Comparing density and volume per atom among crystals of two elements

For 18 crystals of two elements, we collect here the density and volume per atom as calculated with revTPSS using VASP.

```
crystal,structure,density (g/cm³),volume per atom (Å³)
Te2Br,antifluorite,5.85,31.73
PbSe,rock salt,8.11,29.31
YTe,rock salt,6.24,28.82
GaSb,zinc blende,5.55,28.62
InAs,wurtzite,5.52,28.53
MgSe,zinc blende,3.23,26.55
Mg3Sb2,P-3m1,3.99,26.34
PrZn,CsCl type,7.27,23.56
GaAs,wurtzite,5.28,22.74
GaF,zinc blende,3.41,21.58
TaS2,CdI2 type,6.82,19.88
ZnS,wurtzite,4.09,19.76
ScCu,rock salt,4.80,18.76
AgAu,P4/mmm,15.06,16.80
NiP,zinc blende,4.81,15.49
GaN,wurtzite,6.04,11.51
CuO,P4/mmm,5.99,11.03
CuO,WC type,7.06,9.36
```

Knowing the density of a crystal here tells us little about its volume per atom. Density is the mean atomic mass divided by the volume per atom. With the mass in u and the volume in Å³, multiplying by 1.6605 gives the density in g/cm³. Of all entries, AgAu shows the highest density, 15.06 g/cm³, and MgSe the lowest, 3.23 g/cm³.